Calculated with PBEsol in VASP, the mean nearest-neighbour distance, electron affinity, surface energy and ionisation energy of 19 films with (110) faces are collected in the table below.

```
crystal        crystal structure    film  mean nearest-neighbour distance (Å)  electron affinity (eV)  surface energy (J/m²)  ionisation energy (eV)
Ag3IBr2(110)              I4/mmm  11.6 Å                                2.811                   4.349                  0.149                   5.271
HgCdTe2(110)              Pmc2_1  11.9 Å                                2.771                   4.303                  0.186                   5.065
HgSe(110)            zinc blende  17.4 Å                                2.614                   5.164                  0.201                   5.220
NaI(110)               rock salt   6.8 Å                                3.143                   2.444                  0.242                   5.415
PbSnS2(110)               P4/mmm   8.7 Å                                2.801                   3.635                  0.319                   3.832
ZnSe(110)            zinc blende   4.0 Å                                2.365                   3.358                  0.339                   5.787
LiCl(110)              rock salt  14.3 Å                                2.439                   1.485                  0.374                   6.678
AgCl(110)              rock salt   9.6 Å                                2.657                   4.667                  0.387                   5.455
ZnS(110)             zinc blende   9.5 Å                                2.278                   3.617                  0.529                   6.016
SiO2(110)                 C222_1   4.4 Å                                1.633                   2.887                  0.573                   8.372
GaAs(110)            zinc blende  10.1 Å                                2.437                   4.254                  0.697                   4.928
Ga3AsP2(110)              Cmc2_1   7.6 Å                                2.334                   3.801                  0.708                   5.388
Li2GeO3(110)              Cmc2_1  14.3 Å                                1.792                   2.630                  0.919                   6.033
YScInN3(110)                I4mm   9.4 Å                                2.238                   2.890                  0.973                   3.744
BeSiAs2(110)               I-42d   7.5 Å                                2.251                   4.812                  0.999                   5.196
Ba2MgSO6(110)              Fm-3m   8.2 Å                                1.936                   3.889                  1.067                   5.043
BSb(110)             zinc blende   9.2 Å                                2.234                   4.663                  1.415                   4.713
GaN(110)             zinc blende   7.9 Å                                1.900                   4.258                  1.956                   5.796
NbN(110)                  I4_1md   5.1 Å                                2.111                   2.922                  3.096                   3.049
```

- The mean nearest-neighbour distance ranges from 1.633 Å for SiO2(110) to 3.143 Å for NaI(110).
- Where the mean nearest-neighbour distance is larger, the surface energy is usually lower.
- An exception is BeSiAs2(110) against SiO2(110): BeSiAs2(110) has the larger mean nearest-neighbour distance of the two (2.251 Å against 1.633 Å), yet its surface energy of 0.999 J/m² is higher than that of SiO2(110) (0.573 J/m²).